Lattice parameter a and density for a set of crystals with the fluorite structure

We calculated the lattice parameter a and density of 13 crystals with the fluorite structure with PBEsol, using VASP, and collected the results in the table below. The mean atomic mass needs no calculation of this kind, since the formula fixes it.

| crystal | a (Å) | density (g/cm³) | mean atomic mass (u) |
|---|---|---|---|
| OF2 | 4.86 | 3.12 | 18.0 |
| CaF2 | 5.42 | 3.25 | 26.0 |
| ZrH2 | 4.76 | 5.72 | 31.1 |
| CuO2 | 4.77 | 5.85 | 31.8 |
| CoSi2 | 5.31 | 5.10 | 38.4 |
| AgB2 | 5.10 | 6.47 | 43.2 |
| CdO2 | 5.25 | 6.63 | 48.1 |
| CdF2 | 5.39 | 6.37 | 50.1 |
| SrCl2 | 6.92 | 3.18 | 52.8 |
| PbO2 | 5.33 | 10.47 | 79.7 |
| CdSe2 | 6.60 | 6.25 | 90.1 |
| ZrAg2 | 6.43 | 7.66 | 102.3 |
| GeSn2 | 6.86 | 6.38 | 103.3 |

The lattice parameter a is largest for SrCl2 (6.92 Å) and smallest for ZrH2 (4.76 Å). Crystals with a higher mean atomic mass tend to have a larger lattice parameter a as well, though not in every case. The trend does not hold for AgB2 and CaF2. The mean atomic mass is 43.2 u for AgB2 and 26.0 u for CaF2, while the lattice parameter a is 5.10 Å for AgB2, which is smaller than the 5.42 Å of CaF2. On average, the lattice parameter a is 5.05 Å for the 4 crystals that contain oxygen and 5.87 Å for all others.